**Table of lattice parameter c, formation energy and basal-plane Drude plasma energy for crystals of space group P4mm that contain germanium**

We calculated the lattice parameter c, formation energy and basal-plane Drude plasma energy of 7 crystals of space group P4mm that contain germanium with PBEsol in VASP 6.6.1. The table reports the results. The column of mean atomic masses is taken from the formulas rather than computed.

| crystal | c (Å) | mean atomic mass (u) | formation energy (eV/atom) | basal-plane Drude plasma energy (eV) |
|---|---|---|---|---|
| IrRuGePb | 6.9324 | 143.3 | 0.164 | 4.70 |
| HfTaV2Ge2 | 7.1300 | 101.1 | -0.556 | 3.91 |
| ZrTaV2Ge2 | 7.1621 | 86.6 | -0.578 | 3.95 |
| Ta2Si3Ge | 8.2383 | 86.5 | -0.435 | 5.88 |
| TiTaV2Ge2 | 7.0336 | 79.3 | -0.535 | 3.99 |
| Ni2Pd2SiGe | 6.1396 | 71.8 | -0.617 | 3.56 |
| NiRuSiGe | 5.7579 | 65.1 | -0.366 | 5.14 |

The basal-plane Drude plasma energy ranges from 3.56 eV for Ni2Pd2SiGe to 5.88 eV for Ta2Si3Ge. The formation energy and the basal-plane Drude plasma energy mostly rise together in this table. IrRuGePb and Ta2Si3Ge form an exception. The formation energy of IrRuGePb (0.164 eV/atom) is higher than that of Ta2Si3Ge (-0.435 eV/atom). Even so, the basal-plane Drude plasma energy of IrRuGePb (4.70 eV) is lower than that of Ta2Si3Ge (5.88 eV).